Mean nearest-neighbour distance and energy above the bulk of sheets that contain sulfur

For 14 sheets that contain sulfur I computed the mean nearest-neighbour distance and energy above the bulk with PET-OMat-S+D3(BJ) in UPET 0.3.1, and the results are collected in the table below.

<table>
<tr><th>crystal</th><th>form</th><th>mean nearest-neighbour distance (Å)</th><th>energy above the bulk (J/m²)</th></tr>
<tr><td>Sn4Se7S</td><td>2 layers</td><td>2.6915</td><td>0.37</td></tr>
<tr><td>Sn3Se4S2</td><td>2 layers</td><td>2.6550</td><td>0.37</td></tr>
<tr><td>ZrSeS</td><td>4 layers</td><td>2.6012</td><td>0.44</td></tr>
<tr><td>ZrSnSe2S2</td><td>single layer</td><td>2.5976</td><td>0.36</td></tr>
<tr><td>HfS2</td><td>3 layers</td><td>2.5386</td><td>0.43</td></tr>
<tr><td>Mo2TeSeS2</td><td>2 layers</td><td>2.4757</td><td>0.60</td></tr>
<tr><td>W2Se3S</td><td>single layer</td><td>2.4711</td><td>0.53</td></tr>
<tr><td>As4Se3S3</td><td>single layer</td><td>2.4303</td><td>0.46</td></tr>
<tr><td>Ga2SeS</td><td>3 layers</td><td>2.4121</td><td>0.31</td></tr>
<tr><td>WMoS4</td><td>single layer</td><td>2.4043</td><td>0.49</td></tr>
<tr><td>TaIrS4</td><td>single layer</td><td>2.3953</td><td>0.47</td></tr>
<tr><td>Cu2WSe2S2</td><td>single layer</td><td>2.2970</td><td>0.44</td></tr>
<tr><td>MnReS4</td><td>single layer</td><td>2.2847</td><td>0.46</td></tr>
<tr><td>GeS2</td><td>4 layers</td><td>2.2473</td><td>0.34</td></tr>
</table>

The energy above the bulk spans from 0.31 J/m² for Ga2SeS up to 0.60 J/m² for Mo2TeSeS2. There is no obvious connection between the mean nearest-neighbour distance and the energy above the bulk across these crystals.